### Calculated ionisation energy, electron affinity and minimum direct gap for films with (110) faces that contain iodine

Below are 12 films with (110) faces that contain iodine. For each, the ionisation energy, electron affinity and minimum direct gap were calculated with HSE06@PBE, using GPAW. Before these calculations, all structures were relaxed with PBE.

| crystal | crystal structure | film | ionisation energy (eV) | electron affinity (eV) | minimum direct gap (eV) |
|---|---|---|---|---|---|
| Li5H2I3(110) | – | 11 Å, H at the surface | 4.699 | 1.208 | 3.49 |
| NaAlAsI(110) | Fmmm | 8.8 Å | 4.730 | 3.473 | 1.28 |
| Li5I3Cl2(110) | – | 11 Å, Cl at the surface | 5.371 | 1.599 | 3.77 |
| RbNaHI(110) | P4mm | 12.3 Å | 5.425 | 1.327 | 4.22 |
| CsTlICl(110) | P4mm | 10.5 Å | 5.520 | 1.929 | 3.59 |
| CsI(110) | CsCl type | 9.9 Å | 5.568 | 1.415 | 4.15 |
| Li5I3Br2(110) | – | 11 Å, Br at the surface | 5.908 | 1.801 | 4.11 |
| LiI(110) | rock salt | 6.4 Å | 6.174 | 2.095 | 4.12 |
| Cs2PtI2Br4(110) | – | 8 Å, I at the surface | 6.367 | 4.560 | 1.88 |
| RbNaICl(110) | P4mm | 12.9 Å | 6.405 | 1.650 | 4.87 |
| Cs2SnI4Br2(110) | Imm2 | 13.7 Å | 6.445 | 4.958 | 1.49 |
| AgIO4(110) | I-42m | 7.4 Å | 7.886 | 5.723 | 2.56 |

Among these crystals, the ionisation energy of AgIO4(110) is highest, namely 7.886 eV. That of Li5H2I3(110) is lowest, namely 4.699 eV. The electron affinity and the ionisation energy tend to rise together. Where the electron affinity is larger, the ionisation energy is mostly higher too.

Compare NaAlAsI(110) and CsI(110). The electron affinity of NaAlAsI(110) is larger, at 3.473 eV against 1.415 eV. Yet its ionisation energy is lower: 4.730 eV against 5.568 eV. Another exception appears when CsTlICl(110) is compared with RbNaICl(110). CsTlICl(110) has a larger electron affinity (1.929 eV against 1.650 eV). Its ionisation energy is still lower (5.520 eV against 6.405 eV).